This table covers formation energies for 11 crystals that contain phosphorus. The numbers come from calculations. They were run in UPET 0.3.1 with PET-MAD-S 1.6. The mean atomic mass is known from the formula alone. The calculations do not produce it. A calculated result says nothing about synthesis. Some of these crystals have only been predicted.

```
crystal,formation energy (eV/atom),mean atomic mass (u)
Ga6Sb3AsP2 (P31m),-0.2853,76.7
ZrCu2P2 (P-3m1),-0.7646,56.1
Ge3P4 (P6_3/m),0.2578,48.8
SrCaPI (P4/mmm),-1.4321,71.4
AlIn3Sb2P2 (Fmm2),-0.2904,84.6
Ga2SbP (F-43m),-0.2912,73.0
AlBP2 (P-4m2),-0.3302,24.9
Mg3P2 (P-3m1),-0.7867,27.0
GaSbAsP (Pmm2),0.1460,74.3
Zr2Pb2P3Cl3 (P-6m2),-0.8159,79.6
Ga4Bi2SbP (I-42m),-0.1427,106.2
```

In this set, the mean atomic mass does not follow the formation energy in any clear way. Group the crystals by whether they contain antimony. The 5 that do average -0.1727 eV/atom in formation energy. The others average -0.6453 eV/atom. The top value of the formation energy belongs to Ge3P4: 0.2578 eV/atom. The bottom value belongs to SrCaPI: -1.4321 eV/atom.